For 10 zinc-doped crystals, the distance to the site's neighbours, change in volume per atom and maximum gap near the Fermi level were calculated with r2SCAN, using VASP. The results are collected in the following table.

\begin{tabular}{lrrrrr}
\hline
crystal & crystal structure & defect & mean distance to neighbours (Å) & change in volume (\%) & max. gap near the Fermi level (eV) \\
\hline
AlSb & wurtzite & Zn-doped, cell of 36 atoms & 2.64 & -0.4 & 1.315 \\
Li4HgP2 & R-3m & Zn-doped, cell of 28 atoms & 2.56 & -2.0 & 0.489 \\
Cd3TeSe2 & P6\_3mc & Zn-doped, cell of 36 atoms & 2.51 & -1.3 & 0.585 \\
AlAs & wurtzite & Zn-doped, cell of 36 atoms & 2.45 & -0.1 & 2.066 \\
Al4BAs5 & R3m & Zn-doped, cell of 30 atoms & 2.42 & -0.3 & 0.372 \\
Cs3P2Cl9 & P-3m1 & Zn-doped, cell of 28 atoms & 2.18 & 0.0 & 2.489 \\
AlN & rock salt & Zn-doped, cell of 32 atoms & 2.10 & 1.4 & 5.315 \\
Al2GaIn3N6 & P3m1 & Zn-doped, cell of 36 atoms & 2.02 & -2.1 & 0.839 \\
Li2ZrTeO6 & R3 & Zn-doped, cell of 40 atoms & 1.99 & 1.8 & 3.257 \\
CaLaAlO4 & I4mm & Zn-doped, cell of 35 atoms & 1.95 & 1.6 & 3.317 \\
\hline
\end{tabular}

Crystals with a larger change in volume per atom tended to have a larger maximum gap near the Fermi level as well. One exception was Zn-doped Al4BAs5: its change in volume per atom was larger than that of Zn-doped Al2GaIn3N6 (-0.3 % against -2.1 %), yet its maximum gap near the Fermi level, 0.372 eV, was smaller than the 0.839 eV of Zn-doped Al2GaIn3N6. Zn-doped Li2ZrTeO6 and Zn-doped AlN also ran against the tendency. Zn-doped Li2ZrTeO6 had the larger change in volume per atom, 1.8 % against 1.4 %, but its maximum gap near the Fermi level was smaller, 3.257 eV compared with 5.315 eV. Among the crystals of the table, Zn-doped AlN had the largest maximum gap near the Fermi level, at 5.315 eV, and Zn-doped Al4BAs5 the smallest, at 0.372 eV.